The table lists the density of states near the Fermi level, degree of spin polarisation near the Fermi level and net spin moment per atom of 9 crystals of space group Pmm2, calculated with PBE in FLEUR MaX-R8.1. Before these calculations, the structures had been relaxed with PBEsol. The mean atomic mass is not a result of the calculations. It follows from the chemical formula.

<table>
<tr><th>crystal</th><th>DOS within 0.2 eV of the Fermi level (states/eV per atom)</th><th>degree of spin polarisation (%)</th><th>net moment per atom (μB)</th><th>mean atomic mass (u)</th></tr>
<tr><td>MnFeNi5Ru</td><td>1.061</td><td>2</td><td>0.9</td><td>63</td></tr>
<tr><td>MnCoPdPt5</td><td>1.183</td><td>2</td><td>0.8</td><td>149</td></tr>
<tr><td>Co3Ir</td><td>1.137</td><td>7</td><td>1.2</td><td>92</td></tr>
<tr><td>Mn2CoNi4Pt</td><td>1.138</td><td>25</td><td>1.1</td><td>75</td></tr>
<tr><td>Ni3Ir</td><td>1.708</td><td>37</td><td>0.5</td><td>92</td></tr>
<tr><td>FeNi</td><td>0.838</td><td>57</td><td>1.6</td><td>57</td></tr>
<tr><td>Fe2Co2Ni3Pd</td><td>0.724</td><td>57</td><td>1.4</td><td>64</td></tr>
<tr><td>FeCo2Ni4Cu</td><td>0.887</td><td>63</td><td>1.0</td><td>59</td></tr>
<tr><td>CoCu</td><td>1.068</td><td>69</td><td>0.8</td><td>61</td></tr>
</table>

Where the mean atomic mass is higher, the degree of spin polarisation near the Fermi level is mostly lower. Contrary to this tendency, the degree of spin polarisation near the Fermi level of Ni3Ir (37 %) is higher than that of MnFeNi5Ru (2 %), even though the mean atomic mass of Ni3Ir (92 u) is higher than that of MnFeNi5Ru (63 u). The 3 crystals in the table that contain manganese differ in mean degree of spin polarisation near the Fermi level from the others: 10 % compared with 48 %.